The following values of the minimum optical phonon frequencies refer to 13 crystals of three elements and were obtained from PBE+D3(BJ) calculations performed with VASP 6.6.1. The mean atomic mass is included for reference. It is derived from the composition, not calculated.

\begin{tabular}{lrr}
\hline
crystal & mean atomic mass (u) & min. optical phonon at Γ (cm⁻¹) \\
\hline
TiPBr (Pmmn) & 53 & 74.7 \\
SbI3Cl8 (P-1) & 66 & 37.4 \\
AlBiO3 (R-3) & 57 & 107.7 \\
NbMoS4 (P-6m2) & 53 & 29.6 \\
MoSnSe4 (P-6m2) & 88 & 26.0 \\
TaTeS (R3m) & 114 & 126.3 \\
SnSeS (Cc) & 77 & 45.2 \\
ZrSnSe4 (P2/m) & 88 & 33.7 \\
GaCuI4 (C2/m) & 107 & 34.2 \\
In2SbAs (P4mm) & 107 & 44.3 \\
MgZnBr4 (P2/m) & 68 & 69.2 \\
NbSe2Br2 (C2/m) & 82 & 58.8 \\
LuNbS6 (Pm) & 58 & 64.9 \\
\hline
\end{tabular}

Comparing the minimum optical phonon frequency with the mean atomic mass across the table reveals no evident trend. Separating the 3 crystals that contain tin from the others gives mean minimum optical phonon frequency values of 35.0 cm⁻¹ and 64.7 cm⁻¹ respectively. The minimum optical phonon frequency ranges from 26.0 cm⁻¹ for MoSnSe4 to 126.3 cm⁻¹ for TaTeS.